### Computed mean nearest-neighbour distance, static permittivity and electronic permittivity across a set of crystals that contain silicon

Using the unnamed code, the mean nearest-neighbour distance, static permittivity and electronic permittivity of the 7 crystals that contain silicon collected in this table were computed with r2SCAN.

```
crystal	mean nearest-neighbour distance (Å)	static relative permittivity	electronic relative permittivity
SnSiO4 (I-4)	1.675	4.72	2.5
TiSi2O6 (C2)	1.639	5.41	2.8
Li2MgSiSe3S (Cm)	2.308	6.85	4.4
SiC (wurtzite)	1.883	10.00	6.6
Cd2SiGeP4 (I-4)	2.344	12.68	10.2
CaMgSi2P4 (I-4)	2.354	14.23	8.5
HfSiC2 (R3m)	1.966	15.29	10.5
```

The smallest mean nearest-neighbour distance is found for TiSi2O6 (1.639 Å), the largest mean nearest-neighbour distance for CaMgSi2P4 (2.354 Å). There is a general tendency for the static permittivity to be higher where the mean nearest-neighbour distance is larger. An exception is Cd2SiGeP4: its mean nearest-neighbour distance (2.344 Å) is larger than that of HfSiC2 (1.966 Å), yet its static permittivity, 12.68, is lower than that of HfSiC2 (15.29). Whether each of these crystals can actually be made is not shown by such calculations. Some are known only on paper.